### Screening results: ionisation energy, minimum direct gap and electron affinity for films that contain selenium

This table brings together the ionisation energy, minimum direct gap and electron affinity of 14 films that contain selenium. The numbers come from calculations with HSE06 in the unnamed plane-wave code. All calculations start from structures relaxed earlier with r2SCAN.

```
crystal,crystal structure,film,ionisation energy (eV),minimum direct gap (eV),electron affinity (eV)
Zn5Te4Se(11-20),R3m,8.5 Å,5.820,2.675,3.145
Zn3Hg2SeS4(11-20),R3m,7.9 Å,6.421,2.326,4.095
BeAg2SnSe4(100),I-4,8.8 Å,5.426,1.767,3.670
CuGeAsSe(11-20),R3m,3.9 Å,5.709,1.724,4.007
FeAsSe(001),P2_1/c,10.8 Å,5.626,1.234,4.459
SnPbSe2(11-20),R-3m,13.0 Å,4.732,1.183,3.582
Al2CuAsSe2(100),I-4m2,7.9 Å,4.963,1.004,4.154
RuPSe(010),P2_1/c,5.9 Å,5.195,0.923,4.547
In2CuAsSe2(100),I-4m2,8.4 Å,5.164,0.827,4.363
IrSnSe(100),P2_1/c,11.8 Å,4.325,0.769,3.817
BiAsSe(110),Pnma,7.0 Å,4.951,0.737,4.221
Ga2AgAsSe2(100),I-4m2,8.0 Å,4.767,0.405,4.362
In2AgAsSe2(100),I-4m2,10.7 Å,4.795,0.200,4.595
HfGeSe(100),P4/nmm,7.4 Å,4.595,0.175,4.422
```

At the top of the range, the ionisation energy of Zn3Hg2SeS4(11-20) is highest, at 6.421 eV. At the bottom sits IrSnSe(100), with 4.325 eV. The minimum direct gap and the ionisation energy follow each other fairly well. A larger minimum direct gap usually means a higher ionisation energy. Compare SnPbSe2(11-20) with In2CuAsSe2(100): the minimum direct gap is larger for SnPbSe2(11-20) (1.183 eV against 0.827 eV), while the ionisation energy is lower (4.732 eV against 5.164 eV).